The table below lists the electron affinity, ionisation energy and mean nearest-neighbour distance of 8 films that contain silicon, as calculated with PBEsol in the unnamed code.

```
crystal        crystal structure                     film  electron affinity (eV)  ionisation energy (eV)  mean nearest-neighbour distance (Å)
CdSiP2(110)                I-42d                   14.0 Å                     4.4                   5.527                               2.3024
Si2GeC(11-20)                R3m                    3.4 Å                     4.2                   4.875                               1.9896
SiO2(001)               P4_12_12                   21.1 Å                     4.2                   8.076                               1.6064
SnSiO4(001)              P-42_1m                   11.9 Å                     5.1                   5.208                               1.8517
SiGeSnN4(100)                  –  14 Å, Sn at the surface                     4.9                   4.996                               1.8015
Si3As3N(0001)             P6_3/m                    7.7 Å                     4.2                   4.731                               2.0365
Sr3SiO(001)                 Pnma                    7.0 Å                     1.8                   1.979                               2.5720
MgSiO3(110)                 Cmcm                    5.2 Å                     3.2                   6.798                               1.7587
```

A larger mean nearest-neighbour distance is generally accompanied by a lower ionisation energy in this table. One exception is CdSiP2(110). Its mean nearest-neighbour distance of 2.3024 Å exceeds the 1.9896 Å of Si2GeC(11-20), while its ionisation energy, at 5.527 eV, is higher than that of Si2GeC(11-20), at 4.875 eV. The mean nearest-neighbour distance ranges from 1.6064 Å for SiO2(001) to 2.5720 Å for Sr3SiO(001).